Here we have 6 point defects in crystals that contain sulfur. For each one the table gives the distance to the site's neighbours and maximum atomic spin moment. These are calculated values, from HSE06 runs in VASP.

| crystal | crystal structure | defect | mean distance to neighbours (Å) | max. spin moment of an atom (μB) |
|---|---|---|---|---|
| Mg2AlAgS4 | I-42m | Fe-doped, cell of 64 atoms | 2.388 | 3.573 |
| ZnS | zinc blende | 25% Co | 2.329 | 2.582 |
| Cu2SiS3 | Cc | 25% V | 2.244 | 1.323 |
| CuCSN | R3m | I-doped, cell of 32 atoms | 2.513 | 0.469 |
| AlAgS2 | I-42d | Sb-doped, cell of 32 atoms | 2.656 | 0.422 |
| HgS | zinc blende | 3.7% Pb | 2.793 | 0.000 |

For HgS with 3.7% Pb the distance to the site's neighbours is 2.793 Å. No crystal in the table goes above that. For Cu2SiS3 with 25% V it is 2.244 Å, and none goes below. Now compare maximum atomic spin moment and distance to the site's neighbours. Crystals with a larger maximum atomic spin moment mostly have a smaller distance to the site's neighbours. This is a tendency, not a strict rule. The trend does not hold for every pair. Compare Fe-doped Mg2AlAgS4 with Cu2SiS3 with 25% V. The maximum atomic spin moment of Fe-doped Mg2AlAgS4 is 3.573 μB, that of Cu2SiS3 with 25% V is 1.323 μB. But the distance to the site's neighbours of Fe-doped Mg2AlAgS4 is larger, at 2.388 Å against 2.244 Å.